**Calculated gap between filled and empty levels and defect formation energy of point defects in crystals that contain oxygen**

We calculate the gap between filled and empty levels and defect formation energy of 13 point defects in crystals that contain oxygen with PBE, using Quantum ESPRESSO, and collect the values in the table below.

```
crystal	crystal structure	defect	gap between filled and empty levels (eV)	defect formation energy (eV)
Zn2CdO3	P3m1	O vacancy (site 4 of 6), cell of 35 atoms	0.586	3.18
CsInWMoO8	P3m1	O vacancy (site 2 of 4), cell of 35 atoms	1.204	4.64
GeSnO4	Pmn2_1	O vacancy (next to 3 Sn), cell of 23 atoms	0.587	3.60
AlGaO3	C2/m	Al-on-Ga antisite, cell of 30 atoms	3.201	-2.89
KNbO3	Amm2	O vacancy (6-fold site), cell of 29 atoms	0.000	5.10
Ba2ScTaO6	Amm2	Cu interstitial, cell of 31 atoms	0.000	4.62
ScAlGa2O6	R3	Al-on-Sc antisite, cell of 40 atoms	3.606	1.41
Li16Nb2N8O	R-3	O interstitial, cell of 28 atoms	2.889	-0.50
ZrSiO4	I4_1/a	Si vacancy, cell of 23 atoms	0.576	13.34
HfTi3O8	Pm	O vacancy (site 2 of 8), cell of 23 atoms	0.116	6.16
K2TaNbO6	Fm-3m	K vacancy, cell of 29 atoms	0.000	4.20
Ba2HfTiO6	Amm2	O interstitial, cell of 31 atoms	2.443	1.22
Al2O3	C2/m	Al vacancy (6-fold site), cell of 29 atoms	0.000	12.12
```

The defect formation energy and the gap between filled and empty levels largely run against each other: a higher defect formation energy usually comes with a smaller gap between filled and empty levels. The Si vacancy in ZrSiO4 and the Cu interstitial in Ba2ScTaO6 go against this tendency: the Si vacancy in ZrSiO4 has the higher defect formation energy (13.34 eV against 4.62 eV), yet its gap between filled and empty levels is larger (0.576 eV against 0.000 eV). Likewise, the O vacancy in HfTi3O8 has a higher defect formation energy than the K vacancy in K2TaNbO6 (6.16 eV versus 4.20 eV) and still has a gap between filled and empty levels that is larger, with 0.116 eV against 0.000 eV. The Si vacancy in ZrSiO4 has the highest defect formation energy in the table, 13.34 eV, and the Al-on-Ga antisite in AlGaO3 has the lowest, −2.89 eV. The defects are neutral, and their energies refer to atoms exchanged with the pure elements.